### Tin-doped crystals that contain germanium: change in volume per atom and substitution energy

Table 1 lists the change in volume per atom and substitution energy of 18 tin-doped crystals that contain germanium, calculated at the PET-OMat-S level with UPET.

```
crystal	crystal structure	defect	change in volume (%)	substitution energy (eV)
Si2Ge	Cm	Sn-doped, cell of 24 atoms	2.7	0.5
Si3Ge3N8	P31c	Sn-doped, cell of 28 atoms	4.4	3.9
Mg2SiGeO6	R3	Sn-doped, cell of 40 atoms	4.7	5.8
Si6Ge	Cm	Sn-doped, cell of 28 atoms	1.6	0.5
Ti4Co7Ge6	Im-3m	Sn-doped, cell of 34 atoms	1.6	1.0
Pt3SiGe	Cmcm	Sn-doped, cell of 30 atoms	1.4	0.2
Si6Ge5C	Cm	Sn-doped, cell of 36 atoms	2.2	0.5
Be2SiGeP4	I-4	Sn-doped, cell of 32 atoms	2.4	2.3
BaAlGe	P-6m2	Sn-doped, +2.25% biaxial strain in the (0001) plane, cell of 24 atoms	0.1	-0.1
ZrSi2Ge3N8	Imm2	Sn-doped, cell of 28 atoms	2.5	0.9
MnGaGe	P4/nmm	Sn-doped, cell of 24 atoms	2.4	0.8
BaMg2Ge2	I4/mmm	Sn-doped, cell of 25 atoms	1.3	0.7
Ge3N4	Fd-3m	Sn-doped, cell of 28 atoms	2.7	1.1
ZnGeN2	Pna2_1	Sn-doped, cell of 32 atoms	2.3	1.2
SiGe2	Pmn2_1	Sn-doped, cell of 24 atoms	2.0	0.4
Ge	P6_3/mmc	Sn-doped, cell of 36 atoms	1.4	0.2
GeSb2Te4	R-3m	Sn-doped, cell of 28 atoms	0.8	-0.3
SiGe	Imm2	Sn-doped, cell of 30 atoms	1.5	0.4
```

Among the crystals listed, the largest change in volume per atom is found for Sn-doped Mg2SiGeO6, at 4.7 %, while Sn-doped BaAlGe has the smallest, at 0.1 %. With few exceptions, the change in volume per atom is larger where the substitution energy is higher. One departure from this trend involves Sn-doped Ti4Co7Ge6 and Sn-doped Si2Ge: although the substitution energy of Sn-doped Ti4Co7Ge6 is higher (1.0 eV versus 0.5 eV), its change in volume per atom, 1.6 %, is smaller than that of Sn-doped Si2Ge, 2.7 %. In Sn-doped BaMg2Ge2 and Sn-doped SiGe2 we find one more exception: Sn-doped BaMg2Ge2 has the higher substitution energy (0.7 eV vs. 0.4 eV), while its change in volume per atom is smaller (1.3 % vs. 2.0 %). For the 4 entries that contain nitrogen, the mean change in volume per atom is 3.0 %, against 1.9 % for the others. Here, the defects carry no charge, and the energies refer to exchange of atoms with the pure elements.